Elastic constant C13, minimum optical phonon frequency, elastic constant C11 and elastic constant C44 across crystals of space group P3m1

For 18 crystals of space group P3m1, the table gives the elastic constant C13, minimum optical phonon frequency, elastic constant C11 and elastic constant C44 as calculated with PBEsol in VASP.

| crystal | C13 (GPa) | min. optical phonon at Γ (cm⁻¹) | C11 (GPa) | C44 (GPa) |
|---|---|---|---|---|
| AlInBiP | 27.0 | 35 | 87.3 | 18.79 |
| Si5Pb | 41.1 | 50 | 119.8 | 35.29 |
| ScGa2InO6 | 105.6 | 78 | 263.0 | 75.11 |
| ZrHf2C2N | 137.6 | 116 | 516.2 | 208.42 |
| MgCd2SeS2 | 39.7 | 34 | 84.5 | 14.08 |
| Al2GaBi3 | 24.4 | 28 | 76.2 | 19.41 |
| MgCdSnS3 | 55.4 | 67 | 116.3 | 37.77 |
| AlIn5Sb3As3 | 28.8 | 24 | 84.0 | 20.69 |
| SrGaSnH | 20.6 | 107 | 117.1 | 32.82 |
| Cd4TeSeS2 | 38.3 | 21 | 72.0 | 12.28 |
| Be3HgSe2S2 | 41.9 | 38 | 119.6 | 35.05 |
| Zn2Cd2TeSe3 | 35.9 | 28 | 78.4 | 15.75 |
| Mg2AsCl | 23.8 | 73 | 79.3 | 5.85 |
| ScAlIn2N4 | 107.5 | 68 | 233.4 | 52.66 |
| MgBeCd2Te4 | 28.9 | 25 | 59.5 | 12.27 |
| Si3GeC2 | 89.6 | 86 | 214.2 | 22.58 |
| Hg4Se3S | 37.9 | 19 | 72.4 | 11.97 |
| LaAlInN3 | 103.5 | 62 | 220.1 | 46.43 |

Where the elastic constant C44 is higher, the elastic constant C11 is usually higher too. MgCdSnS3 and Si3GeC2 are an exception. With 37.77 GPa against 22.58 GPa, MgCdSnS3 has the higher elastic constant C44, yet its elastic constant C11 of 116.3 GPa is lower than the 214.2 GPa of Si3GeC2. Crystals that contain nitrogen (3 in the table) average 102.50 GPa in elastic constant C44, the rest 24.65 GPa. ZrHf2C2N has the highest elastic constant C44 in the table, 208.42 GPa, and Mg2AsCl the lowest elastic constant C44, 5.85 GPa.